# Data brief: mean nearest-neighbour distance and minimum direct gap of crystals of space group P-4m2

The table lists the mean nearest-neighbour distance and minimum direct gap of 6 crystals of space group P-4m2, calculated with PBE in ABINIT 10.8.3.

| crystal | mean nearest-neighbour distance (Å) | minimum direct gap (eV) |
|---|---|---|
| ZrHfS4 | 2.5429 | 0.9 |
| MgZnO2 | 1.9905 | 1.9 |
| ZrHfSe4 | 2.6857 | 0.4 |
| ZrHfO4 | 2.0721 | 4.3 |
| GaAlN2 | 1.9238 | 2.7 |
| Zr3HfS8 | 2.5512 | 0.9 |

On the whole, the minimum direct gap falls as the mean nearest-neighbour distance rises. ZrHfO4 and MgZnO2 run against this: ZrHfO4 has the larger mean nearest-neighbour distance (2.0721 Å against 1.9905 Å), yet its minimum direct gap is larger, 4.3 eV against 1.9 eV. The minimum direct gap drops steadily down the group: ZrHfO4 4.3 eV, ZrHfS4 0.9 eV, ZrHfSe4 0.4 eV.